Here we give the density and lattice parameter a of 6 crystals of space group Imm2 that contain phosphorus. The values come from vdW-DF-cx calculations in SIESTA. The mean atomic mass comes from the formula alone, not from the calculations.

| crystal | mean atomic mass (u) | density (g/cm³) | a (Å) |
|---|---|---|---|
| In5P3N2 | 70 | 5.351 | 3.9334 |
| In5As4P | 90 | 5.302 | 4.3141 |
| AuSi2P3 | 58 | 4.917 | 3.7728 |
| AgSi2P3 | 43 | 3.611 | 3.7254 |
| Al2Ga2InP5 | 46 | 3.530 | 3.9462 |
| CuSi2P3 | 35 | 3.230 | 3.7138 |

The lattice parameter a is largest for In5As4P (4.3141 Å) and smallest for CuSi2P3 (3.7138 Å). The lattice parameter a and the mean atomic mass tend to rise together. A larger lattice parameter a usually comes with a higher mean atomic mass. Compare Al2Ga2InP5 and In5P3N2: lattice parameter a 3.9462 Å and 3.9334 Å, mean atomic mass 46 u and 70 u. Here the crystal with the larger lattice parameter a has the lower mean atomic mass, against the trend. Of the crystals here, 3 contain indium. For them the mean lattice parameter a is 4.0646 Å, against 3.7373 Å for the others. In5P3N2 and Al2Ga2InP5 are close in lattice parameter a, with 3.9334 Å and 3.9462 Å. In mean atomic mass they are far apart, at 70 u and 46 u.